Mean nearest-neighbour distance and density of crystals of three elements

The mean nearest-neighbour distance and density reported here for 10 crystals of three elements are calculated values. I obtained them with SevenNet-l3i5, as implemented in SevenNet, and list them in the table. The mean atomic mass is given for reference and comes from the chemical formula, not from any calculation.

```
crystal                    mean atomic mass (u)  mean nearest-neighbour distance (Å)  density (g/cm³)
Y6SnPb (P4/mmm)                             107                                3.404             6.18
KHgCl3 (cubic perovskite)                    69                                2.892             3.77
CaBrCl (Cmmm)                                52                                2.819             2.70
Ti3Al2Cu (P2/m)                              44                                2.739             4.66
In3As2P (P3m1)                               88                                2.628             5.09
HfSnS4 (P-42_1m)                             71                                2.518             5.05
Hf2PdH2 (I4/mmm)                             93                                2.238            12.21
AgBiO2 (P6_3/mmc)                            87                                2.170             7.64
B2SbAs (P3m1)                                55                                2.127             5.75
TiSiO4 (R-3m)                                23                                1.699             1.88
```

- On the whole, the density rises with the mean atomic mass: where the mean atomic mass is higher, the density is mostly higher too.
- An exception is HfSnS4: its mean atomic mass of 71 u is higher than that of B2SbAs (55 u), but its density is lower, 5.05 g/cm³ compared with 5.75 g/cm³.
- The lower density of HfSnS4 compared with B2SbAs, despite its heavier atoms, follows from its volume per atom: 23.32 Å³ for HfSnS4 against 15.77 Å³ for B2SbAs.
- At 12.21 g/cm³, the density of Hf2PdH2 is the highest in the table. The lowest density, 1.88 g/cm³, belongs to TiSiO4.